**Sheets that contain sulfur: ionisation energy, electron affinity and minimum direct gap from calculation**

Using GPAW 26.7.0, the ionisation energy, electron affinity and minimum direct gap of the 10 sheets that contain sulfur collected in this table were computed with PBEsol. All crystal structures were relaxed beforehand with PBE+D3(BJ).

| crystal | form | ionisation energy (eV) | electron affinity (eV) | minimum direct gap (eV) |
|---|---|---|---|---|
| Hf2Se3S | single layer | 5.6 | 5.19 | 0.470 |
| TiSn2S6 | single layer | 6.4 | 5.86 | 0.894 |
| Hf3Se2S4 | single layer | 5.9 | 5.14 | 0.915 |
| HfS3 | 2 layers | 5.9 | 4.95 | 1.006 |
| HfPtS4 | 2 layers | 6.2 | 5.25 | 1.111 |
| PtSnS4 | 3 layers | 6.0 | 5.00 | 1.296 |
| MoSeS | 2 layers | 4.6 | 3.78 | 1.640 |
| WMoSe2S2 | single layer | 5.5 | 3.79 | 1.727 |
| HfS2 | 2 layers | 6.3 | 5.28 | 1.925 |
| WS2 | parallel, S over S | 5.6 | 3.91 | 1.948 |

Among these crystals, TiSn2S6 has the largest electron affinity, 5.86 eV, and MoSeS the smallest electron affinity, 3.78 eV. Crystals with a higher ionisation energy tend to have a larger electron affinity as well.

An exception is HfS3: its ionisation energy (5.9 eV) is higher than that of Hf2Se3S (5.6 eV), yet its electron affinity, 4.95 eV, is smaller than that of Hf2Se3S (5.19 eV). On average, crystals that contain hafnium (5 of them) show an electron affinity of 5.16 eV, and the others one of 4.47 eV.